For 8 films that contain gallium I computed the electron affinity, ionisation energy and band gap with RPBE. The calculations were carried out in VASP, and the table summarizes the results. I took the crystal structures from earlier relaxations performed with PBE.

```
crystal          crystal structure    film  electron affinity (eV)  ionisation energy (eV)  band gap (eV)
AlGaInAs3(010)                Imm2   6.2 Å                    4.57                   4.922          0.349
AlGa2As3(100)                 Imm2  10.2 Å                    4.09                   4.990          0.902
GaIn4As5(100)                 Imm2   8.6 Å                    3.94                   4.843          0.899
GaInSbAs(11-20)                R3m   8.8 Å                    3.89                   4.655          0.763
GaAlSb2(11-20)                 R3m   8.8 Å                    3.86                   4.631          0.768
Al2Ga3As5(100)                Imm2   8.1 Å                    3.85                   5.061          1.207
GaAs(11-20)               wurtzite  10.1 Å                    3.85                   5.030          1.178
AlGa2N3(11-20)                P3m1   6.4 Å                    3.78                   5.593          1.818
```

At 4.57 eV, the electron affinity of AlGaInAs3(010) is the largest in the table. The smallest electron affinity, 3.78 eV, belongs to AlGa2N3(11-20). On the whole, the band gap falls as the electron affinity rises: where the electron affinity is larger, the band gap is mostly smaller. I find a departure from this tendency in AlGa2As3(100) and GaInSbAs(11-20). The electron affinity is 4.09 eV for AlGa2As3(100) and 3.89 eV for GaInSbAs(11-20), so it is larger for AlGa2As3(100), yet the band gap of AlGa2As3(100), 0.902 eV, is larger than the 0.763 eV of GaInSbAs(11-20). Averaged over the 3 crystals that contain indium, the electron affinity is 4.13 eV. For the other crystals the mean is 3.89 eV.